For this table we took 9 point defects in crystals that contain hafnium and ran r2SCAN+D3(BJ) calculations in VASP 6.6.1 to get their distance to the site's neighbours and change in volume per atom.

\begin{tabular}{lrrrr}
\hline
crystal & crystal structure & defect & mean distance to neighbours (Å) & change in volume (\%) \\
\hline
Zr2Hf3Te5S5 & P3m1 & 16.7\% Sc & 2.55 & -0.12 \\
Zr2HfSe6 & P-31m & Sn-doped, cell of 27 atoms & 2.71 & 0.74 \\
HfPtTeSe3 & Pm & 8.33\% I & 2.83 & 2.18 \\
HfNbS4 & P-3m1 & Ta-doped, cell of 24 atoms & 2.46 & -2.04 \\
Hf4Te3Se3S2 & P3m1 & Nb-doped, cell of 36 atoms & 2.73 & -1.19 \\
Hf2Se3S & P3m1 & P-doped, cell of 24 atoms & 2.54 & -1.29 \\
ZrHf3S8 & C2/m & 6.25\% As & 2.67 & -0.38 \\
Hf3SeS5 & P3m1 & Ta-doped, cell of 36 atoms & 2.54 & -1.21 \\
HfTi4Se7S3 & P3m1 & 11.1\% P & 2.42 & -1.00 \\
\hline
\end{tabular}

On the whole, distance to the site's neighbours and change in volume per atom moved together here. Where the distance to the site's neighbours was larger, the change in volume per atom was mostly larger. One exception was Nb-doped Hf4Te3Se3S2 against Zr2Hf3Te5S5 with 16.7% Sc. Nb-doped Hf4Te3Se3S2 had the larger distance to the site's neighbours (2.73 Å against 2.55 Å), yet its change in volume per atom was smaller, −1.19 % against −0.12 %.